This table gives computed elastic constants C33 for 18 crystals that contain zirconium. The calculations used PBE+D3(BJ) as implemented in the unnamed plane-wave code. The mean atomic mass is listed for reference. It was not computed. It is fixed by the formula.

\begin{tabular}{lrr}
\hline
crystal & C33 (GPa) & mean atomic mass (u) \\
\hline
ZrPtSe2S2 (P-3m1) & 44.82 & 85 \\
Zr3PtSe8 (P-3m1) & 42.24 & 92 \\
Zr2CS2 (I4/mmm) & 33.95 & 52 \\
ZrSn3S8 (P-3m1) & 31.95 & 59 \\
Zr3Hf4TiS16 (P-3m1) & 45.19 & 65 \\
ZrHf2Se6 (P-3m1) & 46.10 & 102 \\
Zr2Te3Se (P3m1) & 42.17 & 107 \\
ZrHf3Se8 (P-3m1) & 46.78 & 105 \\
ZrNb2SnS8 (P3m1) & 48.61 & 54 \\
ZrHf2Se5S (P3m1) & 46.30 & 97 \\
ZrTiSe4 (P-3m1) & 55.05 & 76 \\
ZrSnSe2S2 (P3m1) & 37.57 & 72 \\
Zr4Te3Se3S2 (P3m1) & 36.89 & 87 \\
ZrPt3Se8 (P-3m1) & 38.11 & 109 \\
ZrSeS (P-3m1) & 47.14 & 67 \\
ZrTiS4 (P-3m1) & 49.54 & 45 \\
Zr3HfP4I4 (P3m1) & 48.82 & 90 \\
ZrHf3P4I4 (P3m1) & 48.05 & 105 \\
\hline
\end{tabular}

Start with the extremes. ZrTiSe4 has the highest elastic constant C33 in the table, at 55.05 GPa. ZrSn3S8 has the lowest, at 31.95 GPa. Now compare mean atomic mass and elastic constant C33. In this table there is no clear relation between them.